**Values of band gap on the k-point mesh, volume per atom and net spin moment per atom in crystals that contain nickel**

Here are 10 crystals that contain nickel with their band gap on the k-point mesh, volume per atom and net spin moment per atom. The values were calculated with PBE+U, using VASP. A gap below 0.1 eV counts as zero. The mean atomic mass is not a result of the calculations. It follows directly from the formula.

| crystal | structure | gap on the k-point mesh (eV) | mean atomic mass (u) | volume per atom (Å³) | net moment per atom (μB) |
|---|---|---|---|---|---|
| Ba3MnNiO6 | C2/c | 0.54 | 57 | 15.3 | 0.5 |
| Eu2GaNi2 | Pbam | 0.00 | 98 | 22.0 | 2.8 |
| Na2NiF5 | C2/m | 2.43 | 25 | 12.8 | 0.0 |
| CsNi4F13 | I-4 | 1.96 | 34 | 16.8 | 0.0 |
| ZnCrNiO4 | Imma | 0.00 | 34 | 10.6 | 0.6 |
| NaSrNiO3 | Cmce | 2.06 | 36 | 15.0 | 0.0 |
| KCoNiF6 | Imma | 1.37 | 30 | 15.0 | 0.2 |
| Cs4Ni2O5 | C2/c | 1.73 | 66 | 22.8 | 0.0 |
| Na3NiPdO4 | Cmcm | 0.77 | 33 | 14.0 | 0.1 |
| Sr2Ni3O5 | Immm | 1.44 | 43 | 12.6 | 0.0 |

On the whole, the band gap on the k-point mesh goes down as the net spin moment per atom goes up: where the net spin moment per atom is larger, the band gap on the k-point mesh is mostly smaller. Compare KCoNiF6 with Na3NiPdO4: the net spin moment per atom is 0.2 μB for KCoNiF6 and 0.1 μB for Na3NiPdO4, so KCoNiF6 has the larger net spin moment per atom. Even so, its band gap on the k-point mesh of 1.37 eV is larger than the 0.77 eV of Na3NiPdO4.